Films with (110) faces and their electron affinity, band gap and ionisation energy

We calculated electron affinity, band gap and ionisation energy for 18 films with (110) faces with HSE06, using VASP, and put the results in the table below. The geometries come from an earlier relaxation with PBE.

```
crystal	crystal structure	film	electron affinity (eV)	band gap (eV)	ionisation energy (eV)
NaBr(110)	rock salt	4.3 Å	2.07	5.05	7.12
Pb2ClOF(110)	Cmme	8.0 Å	2.68	3.54	6.22
HfC(110)	zinc blende	10.7 Å	2.77	0.83	3.60
RbKAu2(110)	Heusler	14.5 Å	2.79	0.66	3.45
MgZnO2(110)	P4/mmm	4.3 Å	2.93	2.71	5.64
MgTe(110)	zinc blende	11.5 Å	3.13	3.24	6.36
PbS(110)	rock salt	12.7 Å	3.24	1.79	5.03
AlP(110)	zinc blende	3.9 Å	3.48	3.09	6.57
ZnSe(110)	–	12 Å, Se at the surface	3.66	2.69	6.35
ScInN2(110)	P4/mmm	6.9 Å	3.71	0.48	4.19
MgSnPb4S6(110)	P2/m	10.8 Å	3.81	1.18	4.98
InAgSe2(110)	I-42d	6.6 Å	4.07	2.21	6.28
AlAs(110)	zinc blende	12.2 Å	4.09	1.72	5.80
InSb(110)	zinc blende	7.0 Å	4.11	0.86	4.97
InAs(110)	zinc blende	17.5 Å	4.31	0.89	5.20
InN(110)	zinc blende	5.4 Å	4.47	1.34	5.81
CdO(110)	zinc blende	7.3 Å	4.85	1.75	6.60
HgSe(110)	zinc blende	11.1 Å	4.88	0.95	5.82
```

The highest ionisation energy in the table belongs to NaBr(110), at 7.12 eV, and the lowest to RbKAu2(110), at 3.45 eV. In most cases, a crystal with a higher ionisation energy also has a larger band gap. It doesn't hold for CdO(110) compared with Pb2ClOF(110). Its ionisation energy is higher (6.60 eV against 6.22 eV), yet its band gap, at 1.75 eV, is smaller than that of Pb2ClOF(110), at 3.54 eV.